### Defect formation energy, maximum shift of a host atom and density of states near the Fermi level computed for point defects in crystals that contain tin

Here are 18 point defects in crystals that contain tin with their defect formation energy, maximum shift of a host atom and density of states near the Fermi level. The values were calculated with PBEsol, using the unnamed plane-wave code.

| crystal | crystal structure | defect | defect formation energy (eV) | max. shift of a host atom (Å) | DOS within 0.4 eV of the Fermi level (states/eV per atom) |
|---|---|---|---|---|---|
| La2Ni2Sn | P4/mbm | La vacancy, cell of 29 atoms | 3.508 | 0.225 | 0.72 |
| Si3Sn | R-3m | Sn interstitial, cell of 33 atoms | 2.716 | 2.330 | 0.17 |
| In2Ag9Sn | Cmmm | Sn interstitial, cell of 25 atoms | 2.631 | 1.414 | 0.28 |
| Si3GeSn | R3m | Si vacancy (site 1 of 6), cell of 29 atoms | 2.561 | 1.610 | 0.19 |
| Ti2SnC | P6_3/mmc | C interstitial, +1.6% biaxial strain in the (0001) plane, cell of 33 atoms | 2.547 | 0.650 | 0.50 |
| SiGeSn2 | P3m1 | Sn vacancy (site 3 of 4), cell of 31 atoms | 2.493 | 0.691 | 0.29 |
| NiCuPd4Sn2 | Pmmm | Sn-on-Pd antisite (site 1 of 3), cell of 32 atoms | 1.542 | 0.179 | 0.49 |
| CuAu5Sn6 | C2/m | Sn vacancy (next to 6 Au), cell of 35 atoms | 1.421 | 0.137 | 0.40 |
| Pd5GeSn | P4/mmm | Pd vacancy (12-fold site), cell of 27 atoms | 1.293 | 0.036 | 0.25 |
| AuSn2Sb2 | P-1 | Au interstitial, cell of 31 atoms | 0.657 | 0.542 | 0.42 |
| Ni3Sn | Pmmn | Ni vacancy (site 1 of 2), cell of 31 atoms | 0.560 | 0.125 | 0.81 |
| SnSb2Te2S2 | R-3m | Sb vacancy, cell of 27 atoms | 0.494 | 0.313 | 0.37 |
| GeSn | wurtzite | Ge-on-Sn antisite, cell of 36 atoms | 0.198 | 0.142 | 0.09 |
| Si4Sn3C3 | R3m | C-on-Si antisite (next to 4 Si), cell of 30 atoms | 0.099 | 0.363 | 0.26 |
| Si4GeSn5 | R3m | Li interstitial, cell of 31 atoms | -0.141 | 0.062 | 0.24 |
| Cu6SnO8 | Fm-3m | Sn-on-Cu antisite, cell of 30 atoms | -0.647 | 0.091 | 0.44 |
| Zr3Sn | Fm-3m | Sn-on-Zr antisite (next to 8 Zr), cell of 32 atoms | -0.818 | 0.137 | 1.05 |
| SiGe2Sn | R3m | F interstitial, cell of 33 atoms | -2.102 | 0.040 | 0.10 |

The maximum shift of a host atom ranges from 0.036 Å for the Pd vacancy in Pd5GeSn up to 2.330 Å for the Sn interstitial in Si3Sn. There is a tendency for a larger maximum shift of a host atom to go with a higher defect formation energy. It is a tendency, not a strict rule.

Compare the C-on-Si antisite in Si4Sn3C3 with the Sn vacancy in CuAu5Sn6: the maximum shift of a host atom is 0.363 Å for the C-on-Si antisite in Si4Sn3C3 and 0.137 Å for the Sn vacancy in CuAu5Sn6, so the C-on-Si antisite in Si4Sn3C3 has the larger maximum shift of a host atom. Even so, its defect formation energy of 0.099 eV is lower than the 1.421 eV of the Sn vacancy in CuAu5Sn6. A further case is the Sn-on-Zr antisite in Zr3Sn compared with the Pd vacancy in Pd5GeSn. Its maximum shift of a host atom is larger, 0.137 Å rather than 0.036 Å, while its defect formation energy is lower, -0.818 eV rather than 1.293 eV.

All defects here are neutral. Their energies are for atoms exchanged with the pure elements.